### Computed ionisation energy and minimum direct gap for a set of sheets that contain chlorine

Calculations with LDA in CP2K 2026.2 supply the ionisation energy and minimum direct gap of the 13 sheets that contain chlorine shown below.

```json
[
  {"crystal": "AlClO", "form": "single layer", "ionisation energy (eV)": 7.90, "minimum direct gap (eV)": 6.4},
  {"crystal": "AlCl3", "form": "single layer", "ionisation energy (eV)": 7.98, "minimum direct gap (eV)": 5.5},
  {"crystal": "MgCl2", "form": "2 layers", "ionisation energy (eV)": 8.60, "minimum direct gap (eV)": 5.4},
  {"crystal": "Mg2ZnCl6", "form": "single layer", "ionisation energy (eV)": 8.36, "minimum direct gap (eV)": 5.2},
  {"crystal": "ZnCl2", "form": "single layer", "ionisation energy (eV)": 7.83, "minimum direct gap (eV)": 4.7},
  {"crystal": "MgCdCl4", "form": "2 layers", "ionisation energy (eV)": 8.20, "minimum direct gap (eV)": 4.0},
  {"crystal": "ScAlCl6", "form": "single layer", "ionisation energy (eV)": 8.08, "minimum direct gap (eV)": 3.8},
  {"crystal": "CdCl2", "form": "3 layers", "ionisation energy (eV)": 8.05, "minimum direct gap (eV)": 3.4},
  {"crystal": "BiClO", "form": "single layer", "ionisation energy (eV)": 7.71, "minimum direct gap (eV)": 3.3},
  {"crystal": "BiSbCl6", "form": "single layer", "ionisation energy (eV)": 7.36, "minimum direct gap (eV)": 2.8},
  {"crystal": "ZnHgCl4", "form": "single layer", "ionisation energy (eV)": 7.45, "minimum direct gap (eV)": 2.6},
  {"crystal": "TiPbI3Cl3", "form": "single layer", "ionisation energy (eV)": 6.44, "minimum direct gap (eV)": 1.2},
  {"crystal": "Bi2PICl2", "form": "single layer", "ionisation energy (eV)": 5.24, "minimum direct gap (eV)": 1.2}
]
```

The minimum direct gap generally increases with the ionisation energy. Where the ionisation energy is higher, the minimum direct gap is for the most part larger too. Compare MgCdCl4 and AlClO: the ionisation energy is higher for MgCdCl4 (8.20 eV against 7.90 eV), whereas the minimum direct gap of MgCdCl4 is smaller (4.0 eV against 6.4 eV). This does not follow the tendency. AlCl3 and CdCl2 have nearly the same ionisation energy (7.98 eV and 8.05 eV) but clearly different values of minimum direct gap (5.5 eV and 3.4 eV). A mean ionisation energy of 6.77 eV is found for the 3 crystals that contain bismuth, and one of 7.89 eV for all other crystals in the table. The highest ionisation energy in the table belongs to MgCl2 (8.60 eV). The lowest is that of Bi2PICl2 (5.24 eV).